For 17 crystals of space group P4/mmm, we worked out the Fermi velocity and density of states near the Fermi level. The method was AM05, and the program was Elk 10.4.9. The table shows the values. The crystal structures were relaxed with PBEsol before these calculations.

| crystal | mean Fermi velocity (×10⁵ m/s) | DOS within 0.2 eV of the Fermi level (states/eV per atom) |
|---|---|---|
| ScHfCu2 | 2.6 | 1.1 |
| Ti2ZnPd | 2.6 | 1.0 |
| NiPt | 2.8 | 2.0 |
| Ti2ZnPt | 2.9 | 1.0 |
| Sc2ZnSi | 2.9 | 0.7 |
| Fe2CoNi | 3.1 | 1.1 |
| Hf2NiIr | 3.6 | 0.8 |
| TiW | 3.7 | 1.3 |
| TiAl | 3.7 | 0.9 |
| Hf2NiRu | 4.1 | 0.7 |
| Al2CoCu | 4.4 | 0.5 |
| PtWMo2 | 6.0 | 0.8 |
| TiNbC2 | 6.4 | 0.3 |
| CdSnSe2 | 7.3 | 0.2 |
| NbW | 7.4 | 0.6 |
| HfTiN2 | 7.5 | 0.4 |
| Al2NiCu | 9.0 | 0.2 |

We split the table into two groups. The 3 crystals that contain zinc have a mean Fermi velocity of 2.8 ×10⁵ m/s. The others average 5.1 ×10⁵ m/s. There is a trend in the table. Crystals with a higher density of states near the Fermi level tend to have a lower Fermi velocity. TiW and Sc2ZnSi go against this trend. The density of states near the Fermi level of TiW is higher (1.3 states/eV per atom against 0.7 states/eV per atom). But its Fermi velocity is higher (3.7 ×10⁵ m/s against 2.9 ×10⁵ m/s).